## Exercise: volume per atom and effective electron mass of crystals that contain phosphorus

This exercise uses calculated data for 11 crystals that contain phosphorus. The table gives volume per atom and effective electron mass, obtained with PBEsol in VASP 6.6.1. The calculations do not produce the mean atomic mass. That value is fixed by the composition of each crystal.

<table>
<tr><th>crystal</th><th>volume per atom (Å³)</th><th>mean atomic mass (u)</th><th>electron mass (mₑ)</th></tr>
<tr><td>Al2In3BSb3P3 (P31m)</td><td>25.1</td><td>72</td><td>0.096</td></tr>
<tr><td>Ga3InSbP3 (Cm)</td><td>23.3</td><td>67</td><td>0.070</td></tr>
<tr><td>InPO4 (Pnma)</td><td>12.5</td><td>35</td><td>0.395</td></tr>
<tr><td>Al8Sb6AsP (Amm2)</td><td>27.2</td><td>66</td><td>0.182</td></tr>
<tr><td>Zn3P2O8 (P2_1/c)</td><td>12.3</td><td>30</td><td>0.427</td></tr>
<tr><td>Ag3PO3 (R3c)</td><td>13.2</td><td>58</td><td>0.514</td></tr>
<tr><td>Al3Ga2InAsP5 (Cm)</td><td>21.5</td><td>47</td><td>0.220</td></tr>
<tr><td>Al3Ga2P5 (R3m)</td><td>20.3</td><td>38</td><td>0.339</td></tr>
<tr><td>GaIn3P4 (P-4m2)</td><td>24.0</td><td>67</td><td>0.061</td></tr>
<tr><td>Ga3As2PO12 (C2)</td><td>13.6</td><td>32</td><td>0.492</td></tr>
<tr><td>Al6AsP5 (C222)</td><td>20.9</td><td>33</td><td>0.307</td></tr>
</table>

The largest volume per atom in the table belongs to Al8Sb6AsP, at 27.2 Å³. The smallest belongs to Zn3P2O8, at 12.3 Å³. The effective electron mass and the volume per atom are roughly opposed here. A larger effective electron mass generally comes with a smaller volume per atom. An example against the trend is Al8Sb6AsP compared with Ga3InSbP3. With 0.182 mₑ against 0.070 mₑ, Al8Sb6AsP has the larger effective electron mass. Its volume per atom, however, is larger: 27.2 Å³ against 23.3 Å³. Of the crystals in the table, 4 contain oxygen. Their average volume per atom is 12.9 Å³. For the remaining crystals the average is 23.2 Å³.